**Crystals of space group R-3m that contain oxygen: transverse speed of sound, c-axis thermal expansion coefficient at 300 K, Grüneisen parameter and heat capacity at 300 K**

Listed below are 9 crystals of space group R-3m that contain oxygen with their transverse speed of sound, c-axis thermal expansion coefficient at 300 K, Grüneisen parameter and heat capacity at 300 K, as obtained from PBEsol calculations in VASP.

```
crystal  transverse speed of sound (km/s)  c-axis thermal expansion coefficient at 300 K (×10⁻⁶/K)  Grüneisen parameter at 300 K  isobaric heat capacity at 300 K (J/(K·mol of atoms))
CoCuO2                              3.264                                                     1.44                          1.10                                                    18
CoPtO2                              3.046                                                     4.02                          1.46                                                    18
BaHgO2                              1.331                                                     4.74                          0.61                                                    22
LiCoO2                              4.230                                                    17.96                          1.39                                                    18
NaScO2                              4.595                                                    19.20                          1.49                                                    20
NaInO2                              3.210                                                    21.31                          1.43                                                    21
NaYO2                               3.585                                                    24.09                          1.44                                                    22
NaTlO2                              2.302                                                    25.27                          1.53                                                    22
LiRhO2                              2.846                                                    26.44                          1.72                                                    20
```

- The largest c-axis thermal expansion coefficient at 300 K in the table is found for LiRhO2 (26.44 ×10⁻⁶/K), the smallest for CoCuO2 (1.44 ×10⁻⁶/K).
- A tendency is seen for the c-axis thermal expansion coefficient at 300 K to be larger where the Grüneisen parameter is larger.
- Against this tendency, the c-axis thermal expansion coefficient at 300 K of CoPtO2 (4.02 ×10⁻⁶/K) is smaller than that of LiCoO2 (17.96 ×10⁻⁶/K), even though the Grüneisen parameter of CoPtO2 (1.46) is larger than that of LiCoO2 (1.39).